For 11 crystals that contain lithium I ran PET-OMAD-S calculations in UPET 0.3.1. The table shows the resulting volume per atom and Poisson's ratio.

| crystal | structure | volume per atom (Å³) | Poisson's ratio |
|---|---|---|---|
| LiLa3 | Cu3Au type | 30.816 | 0.3194 |
| Li7Mg | P-6m2 | 20.179 | 0.3879 |
| LiTi2N3 | Cmcm | 10.957 | 0.2691 |
| Li2CdGe2Sn | R3m | 20.838 | 0.2946 |
| LiInSn | half-Heusler | 24.829 | 0.3028 |
| Li4Mg3ZnAs4 | P-43m | 18.799 | 0.2003 |
| Li2MgTl | Heusler | 18.546 | 0.2509 |
| LiIn2CuS4 | I-4 | 21.469 | 0.3346 |
| LiTiAg2 | Heusler | 15.815 | 0.3560 |
| BaLiAs | P6_3/mmc | 26.464 | 0.2128 |
| Li2CuPS4 | I-4 | 18.219 | 0.3296 |

In this set, the volume per atom and the Poisson's ratio don't seem to be connected in any obvious way. LiLa3 has the largest volume per atom in the table at 30.816 Å³, and LiTi2N3 has the smallest volume per atom at 10.957 Å³.